Calculations with PBEsol in Quantum ESPRESSO give the density, minimum optical phonon frequency, maximum zone-centre phonon frequency without LO shift and minimum direct gap of the 9 crystals that contain nitrogen listed here.

```
crystal   structure  density (g/cm³)  min. optical phonon at Γ (cm⁻¹)  max. phonon at Γ, no LO shift (cm⁻¹)  minimum direct gap (eV)
Mg3NF3        Pm-3m            3.185                           191.27                                 578.3                     3.69
Al3BN4        P-43m            3.325                           333.27                                 761.0                     3.25
ScAl2N3       I-4m2            3.344                           207.96                                 744.7                     2.38
YScN2           R3m            4.205                           111.82                                 594.3                     2.18
MgSnN2         R-3m            6.325                           189.45                                 585.0                     2.10
YAl2InN4       C2/m            6.010                           143.52                                 638.5                     1.98
Sr2BrN         R-3m            4.705                            80.12                                 373.0                     1.85
Y2ScAlN4      P-42m            4.271                           130.66                                 601.6                     0.86
YSc2InN4     I4/mmm            5.869                           109.36                                 539.0                     0.62
```

The density ranges from 3.185 g/cm³ for Mg3NF3 to 6.325 g/cm³ for MgSnN2. On the whole, the crystals whose density is higher are those whose minimum direct gap is smaller. MgSnN2 and Y2ScAlN4 go against this tendency. The density of MgSnN2 is higher (6.325 g/cm³ against 4.271 g/cm³), while its minimum direct gap is larger: 2.10 eV against 0.86 eV. YScN2 and Y2ScAlN4 have nearly the same density (4.205 g/cm³ and 4.271 g/cm³) but clearly different values of the minimum direct gap: 2.18 eV and 0.86 eV.